### Films that contain silicon: calculated ionisation energy and band gap

The table below lists the ionisation energy and band gap of 10 films that contain silicon, all calculated with PBE in CP2K 2026.2. These calculations start from structures previously relaxed with PBEsol.

| crystal | crystal structure | film | ionisation energy (eV) | band gap (eV) |
|---|---|---|---|---|
| Ge2SiN4(010) | P2_1/m | 6.1 Å | 6.2 | 1.36 |
| Si2N2O(110) | Cmc2_1 | 14.1 Å | 6.8 | 4.00 |
| Si2GeC(100) | Pmn2_1 | 6.7 Å | 5.0 | 0.36 |
| Si3Ge(11-20) | R3m | 5.8 Å, H-capped | 4.8 | 1.62 |
| SiO2(001) | rutile | 6.7 Å | 6.9 | 2.34 |
| SiGe5(010) | Imm2 | 6.0 Å, H-capped | 4.8 | 1.33 |
| ZrSiC2(11-20) | P6_3mc | 6.7 Å | 3.5 | 0.83 |
| SiGe(11-20) | P3m1 | 7.9 Å, H-capped | 4.3 | 1.25 |
| SiGe3(11-20) | P3m1 | 7.9 Å, H-capped | 4.8 | 1.46 |
| SnGeSiC(11-20) | P3m1 | 7.4 Å | 4.5 | 0.31 |

The ionisation energy is highest for SiO2(001) (6.9 eV) and lowest for ZrSiC2(11-20) (3.5 eV). Crystals with a larger band gap mostly show a higher ionisation energy too, even if a few do not follow this pattern. One exception is Si3Ge(11-20): its band gap of 1.62 eV is larger than that of Ge2SiN4(010) (1.36 eV), but its ionisation energy, 4.8 eV, is lower than the 6.2 eV of Ge2SiN4(010). For the 3 crystals that contain carbon, the ionisation energy averages 4.3 eV. The other crystals in the table average 5.5 eV.